For 12 crystals of space group P2/m that contain oxygen, we calculated the volume per atom and density with SevenNet-l3i5 in SevenNet, and the results are collected below. Unlike the other columns, the mean atomic mass comes straight from the formula rather than from the calculations.

```
crystal    volume per atom (Å³)  density (g/cm³)  mean atomic mass (u)
Gd4SeSO4                   17.8             7.48                  80.4
Hf2TaVO8                   12.2             8.15                  59.7
ZrHf2TiO8                  12.4             6.99                  52.0
Hf2TiVO8                   11.6             6.96                  48.6
HfTiMo2O8                  11.9             6.35                  45.5
AlInCu2O4                  12.1             5.69                  41.6
MgZn2CdO4                  11.0             6.26                  41.4
Mg4HfSnO8                  11.6             5.36                  37.3
VZn4AlO8                   10.6             5.23                  33.4
ZrSi3O8                     9.2             4.54                  25.3
Ti3SiO8                    10.0             4.13                  25.0
Li2FeCoO4                   8.9             4.50                  24.1
```

Crystals with a larger volume per atom mostly show a higher mean atomic mass as well, with some exceptions. Comparing AlInCu2O4 and Hf2TiVO8 shows an exception. The volume per atom is larger for AlInCu2O4 (12.1 Å³) than for Hf2TiVO8 (11.6 Å³). The mean atomic mass, however, is lower for AlInCu2O4 (41.6 u) than for Hf2TiVO8 (48.6 u). In this set, Li2FeCoO4 has the smallest volume per atom, at 8.9 Å³, and Gd4SeSO4 the largest volume per atom, at 17.8 Å³.